### Mean nearest-neighbour distance and surface energy of films with (001) faces

Below are 9 films with (001) faces. For each, mean nearest-neighbour distance and surface energy were calculated with PET-OMat-S, using UPET.

| crystal | crystal structure | film | mean nearest-neighbour distance (Å) | surface energy (J/m²) |
|---|---|---|---|---|
| Fe(001) | fcc | 15.4 Å | 2.4444 | 2.59 |
| Ni(001) | fcc | 8.8 Å | 2.4475 | 2.44 |
| Zr3CN2(001) | Immm | 14.6 Å | 2.2529 | 2.08 |
| AlCo(001) | P2_13 | 9.2 Å | 2.3828 | 1.97 |
| NiSi(001) | Pnma | 13.8 Å | 2.2840 | 1.80 |
| Al2Cu(001) | P2/m | 13.2 Å | 2.6305 | 0.92 |
| LaTe(001) | rock salt | 19.5 Å | 3.1917 | 0.33 |
| MgPb(001) | C2/m | 10.7 Å | 3.1786 | 0.33 |
| PdTe2(001) | Pa-3 | 6.6 Å | 2.7100 | 0.20 |

Crystals with a larger mean nearest-neighbour distance mostly have a lower surface energy. Ni(001) and NiSi(001) break the trend. The mean nearest-neighbour distance is larger for Ni(001) (2.4475 Å) than for NiSi(001) (2.2840 Å). The surface energy is higher for Ni(001) (2.44 J/m²) than for NiSi(001) (1.80 J/m²). LaTe(001) has the largest mean nearest-neighbour distance in the table, 3.1917 Å. The smallest mean nearest-neighbour distance belongs to Zr3CN2(001), with 2.2529 Å.